Calculated formation energy and lattice parameter a of crystals of space group Fd-3m that contain oxygen

This table collects 11 crystals of space group Fd-3m that contain oxygen together with their formation energy and lattice parameter a. The values come from calculations with PBE+U, run in VASP.

| crystal | formation energy (eV/atom) | a (Å) |
|---|---|---|
| Er2Mn2O7 | -2.922 | 9.967 |
| Ho2Mn2O7 | -2.914 | 9.996 |
| Tb2Mn2O7 | -2.890 | 10.058 |
| Er2V2O7 | -3.256 | 10.058 |
| Ho2V2O7 | -3.251 | 10.084 |
| Sm2Mn2O7 | -2.824 | 10.184 |
| Mn2Sn2O7 | -1.784 | 10.246 |
| Mn2Cu2OF6 | -2.047 | 10.333 |
| Mn2Ag2OF6 | -2.086 | 10.689 |
| Mn2Au2OF6 | -1.879 | 10.720 |
| Fe2Hg2OF6 | -2.025 | 10.724 |

Crystals with a larger lattice parameter a mostly have a higher formation energy as well. The trend is not followed by Er2V2O7 and Er2Mn2O7. The lattice parameter a of Er2V2O7 is larger (10.058 Å, against 9.967 Å for Er2Mn2O7), while the formation energy of Er2V2O7, at -3.256 eV/atom, is lower than the -2.922 eV/atom of Er2Mn2O7. The lattice parameter a runs from 9.967 Å for Er2Mn2O7 up to 10.724 Å for Fe2Hg2OF6. Look at the series Mn2Cu2OF6 10.333 Å, Mn2Ag2OF6 10.689 Å, Mn2Au2OF6 10.720 Å. Only one element is swapped, each time for the next one down its group, and the lattice parameter a goes up every time.